Fermi velocity, density of states near the Fermi level, formation energy and mean nearest-neighbour distance of crystals that contain tantalum

We calculated the Fermi velocity, density of states near the Fermi level, formation energy and mean nearest-neighbour distance of 9 crystals that contain tantalum. The method was LDA. The program was SIESTA. The results are collected in the table below.

| crystal | mean Fermi velocity (×10⁵ m/s) | DOS within 0.2 eV of the Fermi level (states/eV per atom) | formation energy (eV/atom) | mean nearest-neighbour distance (Å) |
|---|---|---|---|---|
| TaVSiC (R3m) | 3.5 | 0.873 | -0.47 | 2.1952 |
| TaW (R-3m) | 6.0 | 0.851 | 0.34 | 2.7361 |
| TaWSiC (R3m) | 4.3 | 0.703 | -0.21 | 2.2528 |
| TaGe (R-3m) | 5.2 | 0.690 | 0.46 | 2.6740 |
| TaNbGe2 (P4/mmm) | 5.1 | 0.669 | -0.04 | 2.5875 |
| TaNbGe2 (R-3m) | 4.7 | 0.642 | -0.05 | 2.5849 |
| TaCu (WC type) | 5.1 | 0.625 | 0.27 | 2.7202 |
| TaNbC2 (R-3m) | 7.6 | 0.328 | -0.70 | 2.2050 |
| TaZn3 (Cu3Au type) | 6.2 | 0.292 | -0.11 | 2.6892 |

There is a tendency in the table. Crystals with a larger mean nearest-neighbour distance generally show a higher formation energy. It holds for most crystals, but not necessarily for all. Here is one exception. The mean nearest-neighbour distance of TaCu is 2.7202 Å, and that of TaGe is 2.6740 Å. So TaCu has the larger mean nearest-neighbour distance. But the formation energy of TaCu is lower: 0.27 eV/atom, compared with 0.46 eV/atom for TaGe. Look at TaGe and TaZn3. They nearly share the same mean nearest-neighbour distance: 2.6740 Å against 2.6892 Å. But the formation energy of TaGe is 0.46 eV/atom, while that of TaZn3 is -0.11 eV/atom.